Below: density and mean nearest-neighbour distance for 9 crystals of space group I-42m, as calculated with PET-MAD-S 1.6+D3(BJ) in UPET 0.3.1.

| crystal | density (g/cm³) | mean nearest-neighbour distance (Å) |
|---|---|---|
| CaLi2SiO4 | 3.0 | 1.80 |
| Be2GaCuS4 | 3.6 | 2.16 |
| Zn2GeS4 | 3.8 | 2.25 |
| SrCaTi2O6 | 4.6 | 2.06 |
| AlCd2AgSe4 | 5.4 | 2.48 |
| HfZnCu2S4 | 5.4 | 2.31 |
| CdCu2SnTe4 | 6.1 | 2.63 |
| GaInAu2S4 | 6.6 | 2.37 |
| AgAu2PSe4 | 7.3 | 2.38 |

The mean nearest-neighbour distance ranged from 1.80 Å for CaLi2SiO4 up to 2.63 Å for CdCu2SnTe4. The table showed a tendency for the mean nearest-neighbour distance to be larger in crystals whose density was higher. Against this tendency, the mean nearest-neighbour distance of GaInAu2S4 (2.37 Å) was smaller than that of AlCd2AgSe4 (2.48 Å), even though GaInAu2S4 had the higher density (6.6 g/cm³ against 5.4 g/cm³). Another exception was found for AgAu2PSe4 and CdCu2SnTe4. AgAu2PSe4 showed a higher density than CdCu2SnTe4, 7.3 g/cm³ against 6.1 g/cm³, while its mean nearest-neighbour distance was smaller, 2.38 Å against 2.63 Å.

These calculations did not show whether all of these crystals can be made. Some of them exist only on paper.